Unnamed-code calculations with r2SCAN+rVV10 gave the band gap, mean nearest-neighbour distance and layer spacing of the 11 sheets that contain antimony tabulated below.

| crystal | form | band gap (eV) | mean nearest-neighbour distance (Å) | layer spacing (Å) |
|---|---|---|---|---|
| SiSbTe3 | 2 layers | 1.04 | 2.59 | 7.2348 |
| MnSb2F12 | 2 layers | 2.62 | 1.91 | 8.1597 |
| BiSbSe3 | 2 layers | 0.63 | 2.86 | 9.7385 |
| Sb4Te4SeS | 2 layers | 0.67 | 2.80 | 10.2536 |
| Bi3SbTe5Se | 2 layers | 0.75 | 2.98 | 10.3904 |
| Bi4Sb2Te8S | 2 layers | 0.70 | 3.02 | 10.4087 |
| BiSbTe3 | 2 layers | 0.73 | 3.06 | 10.4552 |
| Bi3SbTe6 | 3 layers | 0.71 | 3.06 | 10.4960 |
| Al3GaSbN3 | 2 layers | 0.00 | 2.01 | 13.7961 |
| Ge2Sb4Te7Se | 2 layers | 0.00 | 2.94 | 14.0336 |
| ScGe2SbS5 | turned 180°, S over S | 0.00 | 2.62 | 16.0105 |

Where the layer spacing is larger, the band gap is mostly smaller. Against this, BiSbTe3 has a larger layer spacing than BiSbSe3 (10.4552 Å against 9.7385 Å) but a larger band gap (0.73 eV against 0.63 eV). The layer spacing ranges from 7.2348 Å for SiSbTe3 to 16.0105 Å for ScGe2SbS5.